### Calculated band gaps for crystals of space group Pnma

For 9 crystals of space group Pnma, the band gaps were calculated at the AM05 level using VASP. The results are collected in the following table. Before the calculations, each structure was relaxed using PBEsol. The mean atomic mass follows from the formula alone and is not computed.

```
crystal  band gap (eV)  mean atomic mass (u)
MoSiGe           0.000                  65.6
ZrO2             4.273                  41.1
CoB              0.000                  34.9
ZrPtSi           0.000                 104.8
YAlO3            5.665                  32.8
SnTeO4           1.470                  51.7
SnSO4            3.961                  35.8
SnSeO4           2.663                  43.6
HfPtSi           0.000                 133.9
```

The mean atomic mass and the band gap tend to run in opposite directions: where the mean atomic mass is higher, the band gap is usually smaller. An exception: SnSeO4 has a higher mean atomic mass than CoB (43.6 u and 34.9 u), but the band gap of SnSeO4, 2.663 eV, is larger than that of CoB, 0.000 eV.